All the values in the table below come from calculations, not measurements: PBEsol in the unnamed plane-wave code was used to work out the maximum gap near the Fermi level and maximum atomic spin moment of 11 point defects in crystals that contain potassium.

| crystal | crystal structure | defect | max. gap near the Fermi level (eV) | max. spin moment of an atom (μB) |
|---|---|---|---|---|
| RbKAs2F12 | P-1 | Si-doped, cell of 32 atoms | 5.194 | 0.147 |
| K2TiF6 | P-3m1 | K vacancy, cell of 26 atoms | 4.985 | 0.091 |
| K2SiF6 | Fm-3m | F vacancy, cell of 35 atoms | 4.853 | 0.090 |
| KBe2BO3F2 | R32 | F vacancy, cell of 35 atoms | 4.663 | 0.052 |
| K3NaSe2O8 | P-3m1 | Nb-doped, cell of 42 atoms | 3.693 | 0.372 |
| KCl | Immm | Se-doped, −1% biaxial strain in the (110) plane, cell of 32 atoms | 3.519 | 0.687 |
| K2MgZnF6 | Fm-3m | 25% Tl | 3.164 | 0.187 |
| K2WO4 | C2/m | W vacancy, cell of 27 atoms | 1.946 | 1.373 |
| KAuS | Cmcm | N-doped, cell of 24 atoms | 1.325 | 0.446 |
| K3NbO8 | I-42m | N-doped, cell of 24 atoms | 1.276 | 0.305 |
| K4IrO4 | I4/m | Ir interstitial, cell of 37 atoms | 0.263 | 1.084 |

The largest maximum gap near the Fermi level in this table is that of Si-doped RbKAs2F12, 5.194 eV, while the smallest is that of the Ir interstitial in K4IrO4, 0.263 eV. There is a tendency here: the larger the maximum atomic spin moment, the smaller the maximum gap near the Fermi level. It does not hold for every pair. Compare Si-doped RbKAs2F12 with the F vacancy in KBe2BO3F2. Although Si-doped RbKAs2F12 has the larger maximum atomic spin moment of the two (0.147 μB and 0.052 μB), its maximum gap near the Fermi level of 5.194 eV is larger than the 4.663 eV of the F vacancy in KBe2BO3F2.